## Calculated values of minimum direct gap and volume per atom for crystals that contain tellurium

Listed below are the minimum direct gap and volume per atom of 10 crystals that contain tellurium, each computed at the vdW-DF-cx level with SIESTA.

```
crystal	structure	minimum direct gap (eV)	volume per atom (Å³)
MgZn3Te4	P3m1	1.3	30.68
Rb2TeI6	Fm-3m	1.3	43.11
MgZn5Te3Se3	P3m1	0.8	26.97
KLiTe	P4/nmm	2.6	29.77
K2Te	antifluorite	2.3	45.30
PbTe	rock salt	0.8	34.38
Pb5Te2S3	R-3m	0.5	29.43
Bi2Te2Se	R-3m	0.2	32.92
MgZnTe2	R3m	1.4	31.92
WMoTe4	P-3m1	0.9	25.40
```

The volume per atom was largest for K2Te (45.30 Å³) and smallest for WMoTe4 (25.40 Å³). The data gave no indication that the volume per atom and the minimum direct gap were related. A similar volume per atom did not imply a similar minimum direct gap: KLiTe (29.77 Å³) and Pb5Te2S3 (29.43 Å³) had values of minimum direct gap of 2.6 eV and 0.5 eV, respectively.